Mean nearest-neighbour distance and density of crystals of space group I4/mcm that contain germanium

This table reports calculated mean nearest-neighbour distance and density for 10 crystals of space group I4/mcm that contain germanium. The calculations were made with PBE in GPAW. The mean atomic mass is fixed by the formula of each crystal and is therefore not a calculated result.

\begin{tabular}{lrrr}
\hline
crystal & mean atomic mass (u) & mean nearest-neighbour distance (Å) & density (g/cm³) \\
\hline
MgGeO3 & 29.0 & 1.9584 & 4.83 \\
Fe5GeB2 & 46.7 & 2.1196 & 7.54 \\
V5Ge3 & 59.1 & 2.5006 & 7.03 \\
Mo5Ge3 & 87.2 & 2.5703 & 9.50 \\
Ca5Ge3H & 46.6 & 2.5785 & 3.18 \\
W5Ge3 & 142.1 & 2.5813 & 15.29 \\
Ta5Ge3 & 140.3 & 2.6509 & 13.85 \\
Nb5Ge3 & 85.3 & 2.6716 & 8.44 \\
HfPdGe2 & 107.5 & 2.7240 & 10.41 \\
Hf2Ge & 143.2 & 2.7798 & 12.18 \\
\hline
\end{tabular}

The mean nearest-neighbour distance is largest for Hf2Ge and smallest for MgGeO3, with values of 2.7798 Å and 1.9584 Å. Crystals with a higher mean atomic mass mostly have a larger mean nearest-neighbour distance as well. The tendency does not hold for V5Ge3 and Ca5Ge3H. The mean atomic mass is 59.1 u for V5Ge3 and 46.6 u for Ca5Ge3H, so it is higher for V5Ge3, whereas the mean nearest-neighbour distance of V5Ge3 (2.5006 Å) is smaller than that of Ca5Ge3H (2.5785 Å). Fe5GeB2 and Ca5Ge3H are almost alike in mean atomic mass, at 46.7 u and 46.6 u, while their mean nearest-neighbour distance differs clearly, being 2.1196 Å for Fe5GeB2 and 2.5785 Å for Ca5Ge3H.